This table gathers calculated density of states near the Fermi level, surface energy, mean nearest-neighbour distance and work function for 12 films that contain silicon. The calculations were done in CP2K 2026.2 with LDA.

```
crystal         crystal structure    film  DOS within 0.2 eV of the Fermi level (states/eV per atom)  surface energy (J/m²)  mean nearest-neighbour distance (Å)  work function (eV)
CoNiSi4(100)                 Pmmn   5.7 Å                                                      0.490                    2.0                               2.2743                 5.1
MoSiGe(100)                  I4mm  11.4 Å                                                      0.578                    2.7                               2.5700                 5.0
Si2Ge2SnC(100)               Imm2   7.2 Å                                                      0.242                    1.0                               2.1523                 4.9
CoSi2(11-20)            CdI2 type   7.0 Å                                                      0.702                    1.8                               2.2220                 4.8
Si2Sn(110)               I4_1/amd   8.7 Å                                                      0.493                    1.2                               2.4633                 4.8
NiSi(001)                   P2_13   6.7 Å                                                      0.361                    1.2                               2.2686                 4.8
VSi2(0001)                 P6_222   4.2 Å                                                      0.755                    2.5                               2.4139                 4.7
NiSi2(111)               fluorite  12.6 Å                                                      0.309                    1.3                               2.2910                 4.6
TiSi2(100)                   Cmcm   7.1 Å                                                      0.584                    2.4                               2.4406                 4.5
ZrTiSi3Ge(100)                 C2   6.5 Å                                                      0.584                    1.9                               2.5212                 4.4
ZrTiSi2(010)               P2_1/m   7.4 Å                                                      0.579                    2.2                               2.4725                 4.0
Zr3Si2(100)                P4/mbm  10.7 Å                                                      0.988                    2.6                               2.5934                 3.9
```

As a rule of thumb for this table, the surface energy is higher in crystals whose density of states near the Fermi level is higher. CoSi2(11-20) and MoSiGe(100) go against this. Although CoSi2(11-20) has the higher density of states near the Fermi level of the two, 0.702 states/eV per atom against 0.578 states/eV per atom, its surface energy is lower, 1.8 J/m² against 2.7 J/m². The density of states near the Fermi level is almost identical for CoNiSi4(100) and Si2Sn(110), 0.490 states/eV per atom against 0.493 states/eV per atom, yet their surface energies differ clearly, 2.0 J/m² against 1.2 J/m². The mean density of states near the Fermi level is 0.387 states/eV per atom for the 3 crystals that contain nickel and 0.612 states/eV per atom for those that do not. The highest density of states near the Fermi level belongs to Zr3Si2(100) (0.988 states/eV per atom). The lowest density of states near the Fermi level belongs to Si2Ge2SnC(100) (0.242 states/eV per atom).